# Calculated effective electron mass, volume per atom and minimum direct gap for crystals of three elements

For 12 crystals of three elements, the effective electron mass, volume per atom and minimum direct gap were calculated with rev-vdW-DF2 using VASP 6.6.1, and the results are given below. Mean atomic masses were taken from the formulas and did not come from the calculations.

| crystal | structure | electron mass (mₑ) | volume per atom (Å³) | mean atomic mass (u) | minimum direct gap (eV) |
|---|---|---|---|---|---|
| Pb3SO6 | Cmcm | 0.825 | 18.1 | 75 | 2.7 |
| Ca3SnCl8 | P3m1 | 0.619 | 28.0 | 44 | 2.9 |
| GaB2N3 | C2/m | 0.597 | 10.6 | 22 | 2.4 |
| H2SO4 | P2_12_12_1 | 0.567 | 10.3 | 14 | 6.1 |
| Hg2MoO4 | C2/c | 0.563 | 16.5 | 80 | 1.7 |
| Ca2SO | P-4m2 | 0.537 | 17.4 | 32 | 2.4 |
| Ge3I4Br2 | P-3m1 | 0.482 | 33.7 | 98 | 1.3 |
| Ca3SnI8 | P3m1 | 0.408 | 40.3 | 105 | 2.2 |
| CaSnO2 | P4mm | 0.385 | 17.5 | 48 | 1.8 |
| PdPt3S8 | R-3m | 0.346 | 19.8 | 79 | 0.5 |
| SbSI | Pnma | 0.320 | 29.7 | 94 | 1.6 |
| Ge8Se7S | Cm | 0.239 | 23.2 | 73 | 0.9 |

As a tendency, the mean atomic mass was higher for crystals with a larger volume per atom. Ca3SnCl8 and Hg2MoO4 did not follow this tendency. Ca3SnCl8 had the larger volume per atom of the two (28.0 Å³ against 16.5 Å³), but its mean atomic mass of 44 u was lower than the 80 u of Hg2MoO4. Averaged over the 3 crystals that contain iodine, the volume per atom was 34.6 Å³. For the remaining crystals the mean was 17.9 Å³. The calculated volume per atom was largest for Ca3SnI8 (40.3 Å³) and smallest for H2SO4 (10.3 Å³).